Crystals of space group Fm-3m: band gaps

For 7 crystals of space group Fm-3m, band gaps were computed with PBEsol+D3, using SIESTA 5.4.2, and are collected below. Structures were relaxed beforehand with r2SCAN. The mean atomic mass follows from the formula alone and is not an output of the runs.

```
crystal     mean atomic mass (u)  band gap (eV)
K2SeBr6                    70.73           1.45
K2TeBr6                    76.14           1.85
K2SnCl6                    45.51           2.29
K2SnBr6                    75.15           1.08
RbTlCl3                    79.24           0.85
Cs2NaInCl6                 61.63           2.91
CsTlCl3                    88.73           0.93
```

The largest band gap in the table belongs to Cs2NaInCl6 (2.91 eV), the smallest band gap to RbTlCl3 (0.85 eV). Crystals with a higher mean atomic mass tend to have a smaller band gap, though not in every case. Not every pair follows the tendency. The mean atomic mass of K2TeBr6 is higher than that of K2SeBr6 (76.14 u versus 70.73 u), while its band gap of 1.85 eV is larger than the 1.45 eV of K2SeBr6. Compared with measured band gaps, those from PBEsol+D3 are usually smaller.